Calculations with PBE+D3(BJ), run in the unnamed plane-wave code, provide the layer spacing and work function of the 12 sheets that contain niobium in the table below.

```
crystal           form  layer spacing (Å)  work function (eV)
NbO2          3 layers              4.884                 7.0
NbMoS4        3 layers              5.869                 6.1
NbWS4         4 layers              5.907                 6.0
NbSeS         2 layers              6.170                 5.8
NbSnS4        4 layers              5.604                 5.7
NbSbS4        3 layers              5.578                 5.6
ScNb2InSe4S4  2 layers              5.870                 5.6
NbSe2         3 layers              6.331                 5.6
NbMoSe4       3 layers              6.300                 5.5
NbWSe4        2 layers              6.260                 5.4
NbWTe4        2 layers              6.732                 4.9
NbCoTe2       2 layers              7.117                 4.4
```

When we move to crystals whose work function is larger, the layer spacing mostly becomes smaller. The tendency does not hold for NbWS4 and NbSbS4. Although NbWS4 has a larger work function (6.0 eV against 5.6 eV), its layer spacing is larger than that of NbSbS4 (5.907 Å against 5.578 Å).

The comparison of NbSeS with ScNb2InSe4S4 shows the same kind of departure. With 5.8 eV against 5.6 eV, NbSeS has the larger work function, but its layer spacing of 6.170 Å is larger than that of ScNb2InSe4S4, which is 5.870 Å. The layer spacing ranges from 4.884 Å for NbO2 to 7.117 Å for NbCoTe2.